I ran PBEsol calculations in CP2K for 12 crystals of space group Pc, and the table below gives the mean nearest-neighbour distance and density that came out of them. Keep in mind that these calculations say nothing about whether every one of these crystals can be made, and some are known only on paper.

```
crystal       mean nearest-neighbour distance (Å)  density (g/cm³)
Cd2Pb2TeSe2S                                 2.80            7.372
Sb4SeS                                       2.73            6.184
ZrHfSe4                                      2.67            7.131
ZrSnS4                                       2.58            4.474
HfSnS4                                       2.56            5.705
TiSnS4                                       2.47            4.188
Li2MnSnS4                                    2.40            2.987
Li2Ga2S3O                                    2.06            3.181
Li2Ga2SO3                                    1.95            3.806
KH2Br3O                                      1.89            3.020
KH2BrCl2O                                    1.78            1.950
SiGeO4                                       1.68            2.980
```

The density and the mean nearest-neighbour distance broadly go together here, so that a higher density usually comes with a larger mean nearest-neighbour distance. Not every pair fits, though. Li2Ga2SO3 has a density of 3.806 g/cm³ and Li2MnSnS4 one of 2.987 g/cm³, so Li2Ga2SO3 is the one with the higher density, and still its mean nearest-neighbour distance of 1.95 Å is smaller than the 2.40 Å of Li2MnSnS4. With a density of 2.987 g/cm³, Li2MnSnS4 is almost level with KH2Br3O at 3.020 g/cm³, but the mean nearest-neighbour distance is 2.40 Å for Li2MnSnS4 and 1.89 Å for KH2Br3O.